Mean nearest-neighbour distance and formation energy for a set of crystals that contain indium

For 9 crystals that contain indium, we calculated the mean nearest-neighbour distance and formation energy with PBE+D3(BJ), using CP2K. The results are collected in the table. The column with the mean atomic mass was not calculated in the simulations but taken from the formula of each crystal.

| crystal | structure | mean nearest-neighbour distance (Å) | formation energy (eV/atom) | mean atomic mass (u) |
|---|---|---|---|---|
| InSb | P4/nmm | 3.0292 | 0.01 | 118 |
| InAs | P4/nmm | 2.8053 | 0.02 | 95 |
| InP | P4/nmm | 2.6939 | 0.11 | 73 |
| GaIn2Sb2As | P3m1 | 2.6887 | −0.07 | 103 |
| InSe | R3m | 2.6696 | −0.49 | 97 |
| Ga2In5SbAs6 | R3m | 2.5983 | −0.16 | 92 |
| In3AsP2 | C222_1 | 2.5751 | −0.19 | 80 |
| GaIn4As3P2 | Imm2 | 2.5187 | −0.21 | 82 |
| Al2InBP4 | P3m1 | 2.2445 | −0.17 | 38 |

- Of all crystals in the table, InP has the highest formation energy (0.11 eV/atom), and InSe has the lowest formation energy (−0.49 eV/atom).
- Crystals with a higher formation energy tend to have a larger mean nearest-neighbour distance as well.
- Al2InBP4 and InSe go against this tendency. The formation energy is −0.17 eV/atom for Al2InBP4 and −0.49 eV/atom for InSe, so it is higher for Al2InBP4, but the mean nearest-neighbour distance of Al2InBP4 is smaller: 2.2445 Å compared with 2.6696 Å.
- The series InP 0.11 eV/atom, InAs 0.02 eV/atom, InSb 0.01 eV/atom replaces one element by the next one down its group, and each replacement lowers the formation energy.